**Computed minimum optical phonon frequency, mean nearest-neighbour distance, maximum zone-centre phonon frequency without LO shift and transverse speed of sound for crystals that contain phosphorus**

This memo reports the minimum optical phonon frequency, mean nearest-neighbour distance, maximum zone-centre phonon frequency without LO shift and transverse speed of sound of 10 crystals that contain phosphorus. All values were calculated with PBE using SIESTA 5.4.2.

| crystal | min. optical phonon at Γ (cm⁻¹) | mean nearest-neighbour distance (Å) | max. phonon at Γ, no LO shift (cm⁻¹) | transverse speed of sound (km/s) |
|---|---|---|---|---|
| Ca3P4 (Fdd2) | 99.3 | 2.540 | 400 | 3.478 |
| GaIn2P3 (Cc) | 55.5 | 2.464 | 343 | 2.830 |
| WP (WC type) | 389.1 | 2.474 | 393 | 3.402 |
| Al6P5N (P31m) | 113.3 | 2.197 | 577 | 4.560 |
| BP (wurtzite) | 215.1 | 1.979 | 811 | 7.376 |
| Al3As2P (I-4m2) | 93.0 | 2.451 | 421 | 3.648 |
| MoP (WC type) | 396.7 | 2.466 | 400 | 4.302 |
| Al2PN (P3m1) | 144.1 | 2.048 | 622 | 4.589 |
| Al4As3P (I-42m) | 105.0 | 2.439 | 401 | 3.572 |
| In4As3P (I-42m) | 54.4 | 2.640 | 291 | 2.279 |

At 7.376 km/s, the transverse speed of sound of BP is the highest in this set. That of In4As3P, at 2.279 km/s, is the lowest. As a rule, though not without exceptions, the crystals with the higher transverse speed of sound are also those with the higher maximum zone-centre phonon frequency without LO shift. One exception is MoP, compared with Al4As3P. Although the transverse speed of sound of MoP is higher (4.302 km/s against 3.572 km/s), its maximum zone-centre phonon frequency without LO shift (400 cm⁻¹) is lower than that of Al4As3P (401 cm⁻¹). A mean transverse speed of sound of 3.166 km/s is obtained for the 3 crystals that contain arsenic, against 4.362 km/s for all others.